### Computed values for crystals that contain selenium: transverse speed of sound, Poisson's ratio, bulk modulus and shear modulus

For 11 crystals that contain selenium, the transverse speed of sound, Poisson's ratio, bulk modulus and shear modulus were calculated with SevenNet-l3i5 using SevenNet, and the results are collected in the following table.

| crystal | transverse speed of sound (km/s) | Poisson's ratio | bulk modulus (GPa) | shear modulus (GPa) |
|---|---|---|---|---|
| WSeO6 (P4mm) | 3.084 | 0.2460 | 85.35 | 52.2 |
| MgAl2Se4 (spinel) | 2.450 | 0.3310 | 64.86 | 24.7 |
| Mg2TeSe (P4/nmm) | 2.352 | 0.2634 | 43.78 | 24.6 |
| GaCuSeS (Cc) | 2.291 | 0.3299 | 66.68 | 25.6 |
| MgZnSe2 (Cmmm) | 1.748 | 0.3795 | 45.14 | 11.8 |
| Pb2SeS (R-3m) | 1.731 | 0.2956 | 48.32 | 22.9 |
| ZnCd5Se5S (Pm) | 1.712 | 0.3540 | 46.97 | 15.2 |
| Ga2CuAuSe4 (I-4) | 1.638 | 0.3673 | 56.78 | 16.5 |
| Cd4TeSe3 (P3m1) | 1.516 | 0.3610 | 40.20 | 12.3 |
| AlGa2InSe6 (Cm) | 1.506 | 0.2676 | 19.40 | 10.7 |
| Ge3SnTe2Se2 (Pm) | 1.270 | 0.3638 | 30.51 | 9.1 |

Crystals with a higher shear modulus tend to have a higher transverse speed of sound as well, although the relation is not strict. A case that does not fit is that of Ga2CuAuSe4 and MgZnSe2. The shear modulus is 16.5 GPa for Ga2CuAuSe4 and 11.8 GPa for MgZnSe2, and the transverse speed of sound is 1.638 km/s and 1.748 km/s, so the crystal with the higher shear modulus here has the lower transverse speed of sound. The highest transverse speed of sound in the table belongs to WSeO6 (3.084 km/s), while Ge3SnTe2Se2 has the lowest (1.270 km/s). Calculations of this kind do not show whether all of these crystals can be made, and some of them exist only on paper.